Here we list longitudinal speed of sound and elastic constant C13 for 11 crystals that contain thorium. The calculations used r2SCAN and were run in the unnamed plane-wave code.

```
crystal             longitudinal speed of sound (km/s)  C13 (GPa)
ThAl8Pd4 (I4/mmm)                                5.917       72.0
ThNa2F6 (P-62m)                                  4.100       35.9
Th2AlH4 (I4/mcm)                                 4.710       52.0
Th5Sn3 (P6_3/mcm)                                3.536       33.8
ThLaRu6B4 (P6/mmm)                               5.951      143.0
ThK2F6 (P-62m)                                   3.998       24.8
ThSiO4 (I4_1/amd)                                6.226      126.3
ThOs2Ge2 (I4/mmm)                                4.598      123.4
ThAl8Cu4 (I4/mmm)                                5.778       74.6
ThAl8Ni4 (I4/mmm)                                6.576       63.1
Th2GaH4 (I4/mcm)                                 4.503       56.2
```

The highest longitudinal speed of sound belongs to ThAl8Ni4 (6.576 km/s). The lowest longitudinal speed of sound belongs to Th5Sn3 (3.536 km/s). In most cases, the elastic constant C13 is higher where the longitudinal speed of sound is higher. This is a tendency, not a rule. Compare ThAl8Ni4 and ThOs2Ge2. ThAl8Ni4 has the higher longitudinal speed of sound, 6.576 km/s against 4.598 km/s. But its elastic constant C13 is lower, 63.1 GPa against 123.4 GPa. The longitudinal speed of sound is almost equal for ThAl8Pd4 and ThLaRu6B4, at 5.917 km/s and 5.951 km/s. The elastic constant C13 is not: 72.0 GPa for ThAl8Pd4, 143.0 GPa for ThLaRu6B4.